For 13 crystals of three elements I computed the minimum direct gap and formation energy with PBEsol in GPAW, and the results are collected in the table below. The mean atomic mass given in the table is derived from the formula alone.

| crystal | structure | minimum direct gap (eV) | mean atomic mass (u) | formation energy (eV/atom) |
|---|---|---|---|---|
| Si4GeSn | P-1 | 0.796 | 50.6 | 0.054 |
| Ga3SbAs2 | Cc | 0.190 | 80.1 | −0.225 |
| K4HgP2 | R-3m | 1.075 | 59.8 | −0.377 |
| Zn2SnS3 | P3m1 | 0.894 | 57.6 | −0.574 |
| Sr3SiS | P3m1 | 0.613 | 64.6 | −0.759 |
| WSO6 | P4mm | 1.398 | 39.0 | −1.365 |
| Hf5SiN8 | F-43m | 1.081 | 73.8 | −1.503 |
| CsCaI3 | Pnma | 3.438 | 110.7 | −1.827 |
| Lu2ZnO4 | I4/mmm | 2.807 | 68.5 | −2.595 |
| LuSF | R-3m | 3.031 | 75.3 | −2.920 |
| ScTa3O9 | Pnma | 2.675 | 56.3 | −2.988 |
| MgHf2O5 | Cmcm | 4.845 | 57.7 | −3.313 |
| ZrHfO4 | Pmc2_1 | 4.355 | 55.6 | −3.339 |

- The minimum direct gap is largest for MgHf2O5, at 4.845 eV, and smallest for Ga3SbAs2, at 0.190 eV.
- On the whole, a larger minimum direct gap goes along with a lower formation energy in this set.
- The trend breaks for CsCaI3 relative to ScTa3O9, where a larger minimum direct gap (3.438 eV rather than 2.675 eV) comes with a formation energy that is higher, namely −1.827 eV/atom rather than −2.988 eV/atom.
- Averaged over the 5 entries that contain oxygen, the minimum direct gap is 3.216 eV, while the remaining crystals average 1.390 eV.